## Calculated defect formation energy, maximum shift of a host atom and gap between filled and empty levels for point defects in crystals that contain selenium

Calculations with r2SCAN in the unnamed plane-wave code gave the defect formation energy, maximum shift of a host atom and gap between filled and empty levels of 8 point defects in crystals that contain selenium, which are collected in the table.

```
crystal      crystal structure                                      defect  defect formation energy (eV)  max. shift of a host atom (Å)  gap between filled and empty levels (eV)
Zn3Hg2Se5                  R3m  Se vacancy (site 2 of 5), cell of 29 atoms                           1.4                            0.7                                     0.587
Zn5TeSe3S                 Imm2  Zn vacancy (site 2 of 5), cell of 29 atoms                           2.5                            0.6                                     0.915
InSbSe3                      –         In vacancy, sheet, cell of 34 atoms                           4.0                            0.5                                     0.000
MgZn6Te2Se5                R3m  Zn vacancy (site 2 of 6), cell of 41 atoms                           2.1                            0.2                                     0.000
InAgSe2                  I-42d         Ag-on-In antisite, cell of 32 atoms                           2.5                            0.1                                     0.000
Th2SeN2                 I4/mmm                 N vacancy, cell of 24 atoms                           4.5                            0.1                                     0.000
Zn4SeS3                  P-43m          Se-on-S antisite, cell of 32 atoms                           0.3                            0.1                                     2.379
NaLuSeS                 I4_1md          S-on-Se antisite, cell of 32 atoms                          -0.4                            0.1                                     2.354
```

No clear connection between the defect formation energy and the maximum shift of a host atom is apparent in these data.

Energies are stated for neutral defects, where atoms are exchanged with the pure elements.